**Computed band gaps of crystals that contain titanium**

Using VASP 6.6.1 with HSE03, the band gaps were calculated for 9 crystals that contain titanium, and the table below presents them side by side. Before these calculations, the crystal structures had been relaxed with a different method, namely PBE. While the other values are calculated, the mean atomic mass simply follows from the chemical formula of each crystal.

| crystal | mean atomic mass (u) | band gap (eV) |
|---|---|---|
| TiInAs2 (P3m1) | 78.13 | 0.000 |
| TiNbPb2O6 (P4/mmm) | 65.12 | 0.000 |
| SrTi2PbO6 (P4mm) | 48.65 | 2.645 |
| BaSrTi2O6 (Pm) | 41.67 | 3.364 |
| LiTi2BiO6 (Pmm2) | 40.76 | 3.946 |
| ZrHfTiSiO8 (I-4m2) | 39.47 | 5.090 |
| SrTiO3 (Amm2) | 36.70 | 3.182 |
| Ti3SnO8 (R-3) | 32.53 | 2.761 |
| Li4TiO4 (Cmcm) | 15.51 | 6.078 |

On the whole, the band gap and the mean atomic mass move in opposite directions: where the band gap is larger, the mean atomic mass is mostly lower, with some exceptions. Compare LiTi2BiO6 with Ti3SnO8: LiTi2BiO6 has the larger band gap, 3.946 eV against 2.761 eV, while its mean atomic mass of 40.76 u is higher than the 32.53 u of Ti3SnO8.

A calculation of this sort does not establish that a crystal can be made, and some of the crystals considered here exist only on paper.